### Distance to the site's neighbours, change in volume per atom and density of states near the Fermi level across point defects in crystals that contain ruthenium

The following table collects calculated values of the distance to the site's neighbours, change in volume per atom and density of states near the Fermi level for 10 point defects in crystals that contain ruthenium. Each value was obtained with HSE06, as implemented in the unnamed plane-wave code.

```
crystal	crystal structure	defect	mean distance to neighbours (Å)	change in volume (%)	DOS within 0.4 eV of the Fermi level (states/eV per atom)
NbRu3	Cu3Au type	8.33% Co	2.68	-1.408	0.8
Ru	hcp	4.17% V	2.64	-0.039	0.6
Nb3Ru	P4/mmm	Sc-doped, cell of 32 atoms	2.83	0.421	0.5
AlRu	CsCl type	Ta-doped, cell of 32 atoms	2.76	1.790	0.4
Mg2Ga3Ru	R-3m	Zn-doped, cell of 24 atoms	2.81	-0.284	0.3
Al6Ni3PtRu2	P4/mmm	16.7% Ge	2.80	1.375	0.3
RuO2	P4_2/mnm	Br-doped, cell of 24 atoms	2.26	5.725	0.2
Ti4AlRu5	P4/mmm	12.5% Hf	2.85	1.913	0.2
Ru2B3	P6_3/mmc	2.38% Ga	2.07	1.545	0.1
BaRuO3	P6_3/mmc	Fe-doped, cell of 30 atoms	2.02	1.800	0.1
```

The change in volume per atom and the density of states near the Fermi level tend to move in opposite directions. The tendency does not hold for Sc-doped Nb3Ru and Zn-doped Mg2Ga3Ru: Sc-doped Nb3Ru has the larger change in volume per atom, 0.421 % against -0.284 %, but a higher density of states near the Fermi level, 0.5 states/eV per atom against 0.3 states/eV per atom.